The substitution energy and distance to the site's neighbours of 14 zinc-doped crystals that contain oxygen are given below. Each value is a calculated result. The calculations used SevenNet-0 in SevenNet.

```
crystal      crystal structure                      defect  substitution energy (eV)  mean distance to neighbours (Å)
MgO                  rock salt  Zn-doped, cell of 32 atoms                       2.7                            2.160
InCu3O2                   R-3m  Zn-doped, cell of 24 atoms                       0.1                            2.004
Al2GaInO6                   R3  Zn-doped, cell of 40 atoms                       2.2                            2.145
AlGaCu2O4                P-3m1  Zn-doped, cell of 32 atoms                      -0.2                            1.882
InCuO2                    R-3m  Zn-doped, cell of 28 atoms                       0.9                            2.155
TaAlO4                    Cmmm  Zn-doped, cell of 24 atoms                       5.4                            2.118
ScGa2InO6                   R3  Zn-doped, cell of 40 atoms                       1.4                            2.266
ScAlO3                     R32  Zn-doped, cell of 40 atoms                       4.9                            2.155
AlAgO2                    R-3m  Zn-doped, cell of 28 atoms                       4.9                            2.089
AlInO3                     R3c  Zn-doped, cell of 40 atoms                       1.2                            2.187
LiAl10CuO16               P2/m  Zn-doped, cell of 28 atoms                       3.2                            1.963
Mg2Al3GaO8                C2/m  Zn-doped, cell of 28 atoms                       2.9                            2.086
Al2O3                      R3m  Zn-doped, cell of 35 atoms                       4.6                            2.167
TaNbAl2O8                   Cm  Zn-doped, cell of 36 atoms                       5.5                            2.090
```

Of all crystals here, Zn-doped ScGa2InO6 has the largest distance to the site's neighbours. Its value is 2.266 Å. The smallest distance to the site's neighbours is that of Zn-doped AlGaCu2O4, at 1.882 Å. The substitution energy and the distance to the site's neighbours seem unrelated in this set. The 4 crystals that contain copper have a mean distance to the site's neighbours of 2.001 Å. The remaining crystals average 2.146 Å. We treat neutral defects only. Atoms are exchanged with the pure elements in the energies given.